Point defects in crystals that contain arsenic and their density of states near the Fermi level, outward shift of the neighbours and maximum shift of a host atom

We calculated the density of states near the Fermi level, outward shift of the neighbours and maximum shift of a host atom of 6 point defects in crystals that contain arsenic with PBEsol in Quantum ESPRESSO 7.5. The results are collected in the table below.

```
crystal    crystal structure                                      defect  DOS within 0.4 eV of the Fermi level (states/eV per atom)  mean outward shift of neighbours (Å)  max. shift of a host atom (Å)
BaTi2As2O             P4/mmm                 O vacancy, cell of 23 atoms                                                        0.7                                 0.031                           0.06
BaPd2As2              P4/mmm                Pd vacancy, cell of 29 atoms                                                        0.4                                -0.025                           0.07
Rh2As           antifluorite         As-on-Rh antisite, cell of 24 atoms                                                        0.3                                 0.126                           0.13
ScAs               rock salt                As vacancy, cell of 31 atoms                                                        0.3                                 0.057                           0.06
InBAs2                  P3m1  As vacancy (3-fold site), cell of 35 atoms                                                        0.2                                 0.144                           2.75
Ga2AsN                  P3m1         Ga-on-As antisite, cell of 36 atoms                                                        0.1                                -0.015                           0.15
```

In general, the maximum shift of a host atom is smaller where the density of states near the Fermi level is higher, although there are exceptions. The tendency does not hold for the Pd vacancy in BaPd2As2 and the As vacancy in ScAs. For the Pd vacancy in BaPd2As2, the density of states near the Fermi level is 0.4 states/eV per atom and the maximum shift of a host atom is 0.07 Å. For the As vacancy in ScAs, they are 0.3 states/eV per atom and 0.06 Å. So the Pd vacancy in BaPd2As2 has the higher density of states near the Fermi level but the larger maximum shift of a host atom.